Calculated values (PBEsol, VASP 6.6.1) of the band gap, mean nearest-neighbour distance and formation energy for 16 crystals of space group Pnma that contain indium follow.

<table>
<tr><th>crystal</th><th>band gap (eV)</th><th>mean nearest-neighbour distance (Å)</th><th>formation energy (eV/atom)</th></tr>
<tr><td>InPO4</td><td>2.940</td><td>1.63</td><td>-2.11</td></tr>
<tr><td>GaInO3</td><td>1.770</td><td>2.02</td><td>-1.78</td></tr>
<tr><td>In2O3</td><td>0.323</td><td>2.14</td><td>-1.47</td></tr>
<tr><td>InBiO3</td><td>2.440</td><td>2.18</td><td>-1.46</td></tr>
<tr><td>LaInO3</td><td>2.897</td><td>2.21</td><td>-2.62</td></tr>
<tr><td>InNiBr3</td><td>0.000</td><td>2.63</td><td>-0.58</td></tr>
<tr><td>InPd2</td><td>0.000</td><td>2.72</td><td>-0.53</td></tr>
<tr><td>MgInBr3</td><td>1.674</td><td>2.74</td><td>-1.28</td></tr>
<tr><td>LaInSe3</td><td>0.878</td><td>2.75</td><td>-1.23</td></tr>
<tr><td>AlInTe2</td><td>0.000</td><td>2.75</td><td>-0.27</td></tr>
<tr><td>HfIn</td><td>0.000</td><td>2.83</td><td>-0.05</td></tr>
<tr><td>ZrIn</td><td>0.000</td><td>2.86</td><td>-0.24</td></tr>
<tr><td>LiInTe</td><td>0.516</td><td>2.90</td><td>-0.56</td></tr>
<tr><td>InSnBr3</td><td>1.695</td><td>2.94</td><td>-0.82</td></tr>
<tr><td>SrInGe</td><td>0.000</td><td>2.95</td><td>-0.50</td></tr>
<tr><td>Ca2In</td><td>0.000</td><td>3.25</td><td>-0.40</td></tr>
</table>

As a rule, a higher formation energy goes with a smaller band gap, though not in every case. Compare InSnBr3 with In2O3: formation energy -0.82 eV/atom against -1.47 eV/atom, band gap 1.695 eV against 0.323 eV. The formation energy of InSnBr3 is higher, yet its band gap is larger.